## Surface energy and mean nearest-neighbour distance of films with (010) faces

The table below lists the surface energy and mean nearest-neighbour distance of 9 films with (010) faces, calculated with EAM in LAMMPS 22 Jul 2025.

| crystal | crystal structure | film | surface energy (J/m²) | mean nearest-neighbour distance (Å) |
|---|---|---|---|---|
| Fe3Co2Ni(010) | Cmmm | 17.5 Å | 1.7 | 2.4450 |
| WMo2(010) | Cmmm | 6.6 Å | 2.5 | 2.7079 |
| TiAl2(010) | Cmmm | 18.2 Å | 1.1 | 2.8209 |
| CoNi2Pt2(010) | Imm2 | 5.4 Å | 2.4 | 2.5189 |
| Fe2CoNi(010) | Cm | 5.0 Å | 1.9 | 2.4459 |
| CoNiCu(010) | Imm2 | 7.2 Å | 1.8 | 2.4969 |
| WMo3(010) | Cmmm | 11.1 Å | 2.3 | 2.7145 |
| NiCu2Pt(010) | C2/m | 6.6 Å | 2.4 | 2.4962 |
| Ta2WMo2(010) | Fmmm | 6.9 Å | 2.2 | 2.7425 |

TiAl2(010) has the largest mean nearest-neighbour distance in the table, at 2.8209 Å, and Fe3Co2Ni(010) the smallest, at 2.4450 Å. In this table, the surface energy and the mean nearest-neighbour distance show no clear relation.